# Computed surface energy, mean nearest-neighbour distance and band gap in films with (10-10) faces that contain arsenic

This table gives calculated values of the surface energy, mean nearest-neighbour distance and band gap for 8 films with (10-10) faces that contain arsenic. The calculations used PBEsol as implemented in the unnamed plane-wave code.

<table>
<tr><th>crystal</th><th>crystal structure</th><th>film</th><th>surface energy (J/m²)</th><th>mean nearest-neighbour distance (Å)</th><th>band gap (eV)</th></tr>
<tr><td>Zn6As3BrCl2(10-10)</td><td>P31m</td><td>12.3 Å</td><td>0.13</td><td>2.359</td><td>0.64</td></tr>
<tr><td>AlAs(10-10)</td><td>wurtzite</td><td>6.9 Å</td><td>0.70</td><td>2.406</td><td>1.53</td></tr>
<tr><td>AlGaInAs3(10-10)</td><td>P6_3mc</td><td>3.5 Å</td><td>0.50</td><td>2.441</td><td>1.50</td></tr>
<tr><td>BaCu4As2(10-10)</td><td>R-3m</td><td>4.8 Å</td><td>1.03</td><td>2.485</td><td>0.00</td></tr>
<tr><td>NbMoAs2(10-10)</td><td>P-3m1</td><td>11.5 Å</td><td>1.57</td><td>2.507</td><td>0.00</td></tr>
<tr><td>ZrRuAs(10-10)</td><td>P-62m</td><td>17.0 Å</td><td>2.31</td><td>2.573</td><td>0.00</td></tr>
<tr><td>In6SbAs3P2(10-10)</td><td>P31m</td><td>6.4 Å</td><td>0.55</td><td>2.574</td><td>0.93</td></tr>
<tr><td>Ca3Ag3SbAs2(10-10)</td><td>P-62m</td><td>12.5 Å</td><td>0.99</td><td>2.766</td><td>0.00</td></tr>
</table>

As a rule, a larger band gap goes with a lower surface energy, though the pattern is not strict. One counterexample is AlAs(10-10), whose band gap of 1.53 eV is larger than that of Zn6As3BrCl2(10-10) (0.64 eV), although its surface energy, 0.70 J/m², is higher than the 0.13 J/m² of Zn6As3BrCl2(10-10).